### Computed density and volume per atom of crystals that contain gallium

We calculate the density and volume per atom of 15 crystals that contain gallium with MACE-MPA-0 in MACE and collect the values in the table below. We obtain the mean atomic mass from the formula, not from the calculations.

```
crystal,mean atomic mass (u),density (g/cm³),volume per atom (Å³)
Ga2SiSe (I-42d),61.6,4.34,23.6
Al2Ga3InP3N3 (P31m),42.7,4.44,16.0
Sc3AlGaN5 (Imm2),30.2,4.74,10.6
Ta2Ga3Ag3 (P-4m2),111.8,10.99,16.9
VGaO4 (Pmc2_1),30.8,4.48,11.4
Sc3GaN4 (R-3m),32.6,4.91,11.0
Al2Ga2Bi2O9 (Pbam),50.4,6.46,12.9
ScTaAlGa (Pmm2),80.7,7.75,17.3
Ga2SbN (P3m1),68.8,6.03,19.0
Sc2Ga2P3N (I4/mmm),42.0,4.24,16.5
AlGa2InBi2As2 (Pm),106.1,5.90,29.9
Ga2In2Sb3N (R3m),93.5,5.62,27.7
ScGaO3 (Pnma),32.5,5.22,10.4
GaInCu2Se4 (I-4),78.4,5.42,24.0
Al2Ga (P-3m1),41.2,3.99,17.1
```

The volume per atom ranges from 10.4 Å³ for ScGaO3 to 29.9 Å³ for AlGa2InBi2As2. A larger volume per atom tends to go with a higher mean atomic mass. Compare Ga2SiSe with Ta2Ga3Ag3: Ga2SiSe has the larger volume per atom (23.6 Å³ versus 16.9 Å³) but the lower mean atomic mass (61.6 u versus 111.8 u). The volume per atom barely separates ScTaAlGa (17.3 Å³) from Al2Ga (17.1 Å³), while the mean atomic mass does: 80.7 u against 41.2 u.